This table gives calculated density of states near the Fermi level, linear thermal expansion coefficient at 300 K and shear modulus for 11 crystals that contain gold. The calculations used PBEsol and were run in VASP 6.6.1.

```
crystal	structure	DOS within 0.2 eV of the Fermi level (states/eV per atom)	linear thermal expansion at 300 K (×10⁻⁶/K)	shear modulus (GPa)
HfAlAu2	Heusler	0.31	11	25.5
LuAu2	I4/mmm	0.32	12	49.7
Au3Pt	Cu3Au type	0.47	12	25.6
CdAu3	Cu3Au type	0.31	18	23.5
TiAlAu2	Heusler	0.57	14	30.1
CaAuAs	half-Heusler	0.06	19	19.3
CuAu3	Cu3Au type	0.31	15	36.3
Li3Au	Fm-3m	0.33	34	10.9
ScAu4	I4/m	0.28	13	50.5
YInAu2	Heusler	0.41	15	26.6
Li2InAu	F-43m	0.30	20	22.5
```

As a rule, a higher shear modulus comes with a smaller linear thermal expansion coefficient at 300 K here, with some exceptions. CuAu3 and HfAlAu2 are an exception. CuAu3 has a higher shear modulus than HfAlAu2 (36.3 GPa and 25.5 GPa), but a larger linear thermal expansion coefficient at 300 K (15 ×10⁻⁶/K and 11 ×10⁻⁶/K). Likewise, TiAlAu2 has a higher shear modulus than Au3Pt, at 30.1 GPa against 25.6 GPa, and still a larger linear thermal expansion coefficient at 300 K, at 14 ×10⁻⁶/K against 12 ×10⁻⁶/K.